Computed volume per atom and lattice parameter c across crystals of space group I4_1/a that contain oxygen

I run rigid-ion Morse calculations in LAMMPS 22 Jul 2025 for 6 crystals of space group I4_1/a that contain oxygen, and the table shows the resulting volume per atom and lattice parameter c.

| crystal | volume per atom (Å³) | c (Å) |
|---|---|---|
| ZrTiO4 | 11.0 | 10.4946 |
| GeSnO4 | 10.9 | 11.0451 |
| ZrSnO4 | 11.3 | 10.3907 |
| ZrSiO4 | 9.9 | 10.3686 |
| ZrGeO4 | 10.5 | 10.4299 |
| SnSiO4 | 10.1 | 10.8730 |

ZrSiO4 has the smallest lattice parameter c, 10.3686 Å, and GeSnO4 the largest, 11.0451 Å. I see no clear relation between the volume per atom and the lattice parameter c in this table.